## Distance to the site's neighbours, change in volume per atom and maximum gap near the Fermi level across a set of selenium-doped crystals

Using VASP 6.6.1 with PBE, the distance to the site's neighbours, change in volume per atom and maximum gap near the Fermi level were calculated for 13 selenium-doped crystals, and the results are collected in the table below.

| crystal | crystal structure | defect | mean distance to neighbours (Å) | change in volume (%) | max. gap near the Fermi level (eV) |
|---|---|---|---|---|---|
| KNaCl2 | P4/mmm | Se-doped, cell of 32 atoms | 3.137 | 1.5 | 3.120 |
| Al3GaP2N2 | Pm | Se-doped, cell of 32 atoms | 2.482 | 1.1 | 0.588 |
| Zr2Co2BiSb | R3m | Se-doped, cell of 24 atoms | 2.595 | -1.9 | 0.986 |
| Zr2Rh2BiSb | R3m | Se-doped, cell of 24 atoms | 2.720 | -1.2 | 0.868 |
| K3Au3Sb2 | R-3m | Se-doped, cell of 32 atoms | 2.700 | -1.0 | 0.901 |
| MgCdTe2 | P-4m2 | Se-doped, cell of 32 atoms | 2.678 | -1.4 | 1.337 |
| MgTe | zinc blende | Se-doped, cell of 32 atoms | 2.636 | -1.5 | 2.261 |
| AlAs | zinc blende | Se-doped, cell of 32 atoms | 2.587 | 0.0 | 1.352 |
| CsCl | rock salt | Se-doped, cell of 32 atoms | 3.636 | 1.1 | 3.425 |
| Mg2PBr | R3m | Se-doped, cell of 28 atoms | 2.615 | 1.0 | 0.581 |
| Al5SbAs3P | R3m | Se-doped, cell of 40 atoms | 2.587 | 0.2 | 0.229 |
| Li2MoSiTe6 | Cm | Se-doped, cell of 30 atoms | 2.548 | -1.0 | 0.238 |
| Ga5As3P2 | R3m | Se-doped, cell of 30 atoms | 2.580 | 1.6 | 0.441 |

Among these crystals, the maximum gap near the Fermi level is largest for Se-doped CsCl (3.425 eV) and smallest for Se-doped Al5SbAs3P (0.229 eV). As a rough trend, the maximum gap near the Fermi level is larger for crystals whose distance to the site's neighbours is larger. Se-doped Zr2Rh2BiSb and Se-doped AlAs go against this tendency. Se-doped Zr2Rh2BiSb has the larger distance to the site's neighbours of the two (2.720 Å against 2.587 Å), but its maximum gap near the Fermi level (0.868 eV) is smaller than that of Se-doped AlAs (1.352 eV). Se-doped Al5SbAs3P and Se-doped Al3GaP2N2 also go against the tendency. Although Se-doped Al5SbAs3P has a larger distance to the site's neighbours than Se-doped Al3GaP2N2, at 2.587 Å versus 2.482 Å, the maximum gap near the Fermi level of Se-doped Al5SbAs3P is smaller, with 0.229 eV against 0.588 eV for Se-doped Al3GaP2N2. Taking only the 4 crystals that contain phosphorus, the mean maximum gap near the Fermi level comes out as 0.460 eV, compared with 1.610 eV for the remaining ones. Se-doped MgTe and Se-doped Mg2PBr are almost equal in distance to the site's neighbours, at 2.636 Å and 2.615 Å, yet they differ clearly in maximum gap near the Fermi level, which is 2.261 eV for Se-doped MgTe and 0.581 eV for Se-doped Mg2PBr.